Below are the band gaps of 18 crystals that contain oxygen. They come from LDA calculations in SIESTA 5.4.2. We used structures relaxed with PBE. The mean atomic mass comes from the chemical formula, not from the calculations.

```
crystal             band gap (eV)  mean atomic mass (u)
ScAlO3 (Pnma)                4.50                 23.99
HfSi3O8 (P2)                 4.46                 32.56
ZrO2 (Pca2_1)                3.66                 41.07
Ba2HfO4 (I4/mmm)             3.34                 73.88
Ba2ZrHfO6 (P4/mmm)           3.14                 64.04
GeO2 (P6_422)                2.74                 34.88
HfCdO3 (C2/m)                2.29                 67.78
YTaO4 (P-4m2)                2.20                 55.64
BaTiAl2O6 (Imm2)             2.03                 33.52
Li3CuO3 (P4_2/mnm)           0.97                 18.91
VInO3 (R32)                  0.00                 42.75
CrO2 (P4_2/mnm)              0.00                 28.00
Mn3Fe2O5 (R-3m)              0.00                 35.65
VO2 (P4_2/mnm)               0.00                 27.65
Ba2MnMoO6 (I4/mmm)           0.00                 52.15
NiCuO2 (P4/mmm)              0.00                 38.56
W2SO9 (P4/mmm)               0.00                 45.31
NbRuPb2O6 (P4/mmm)           0.00                 70.44
```

The 4 crystals that contain hafnium have a mean band gap of 3.31 eV. The others have a mean of 1.15 eV. We find no clear link between mean atomic mass and band gap in these crystals.

With LDA, calculated band gaps usually fall below measured values.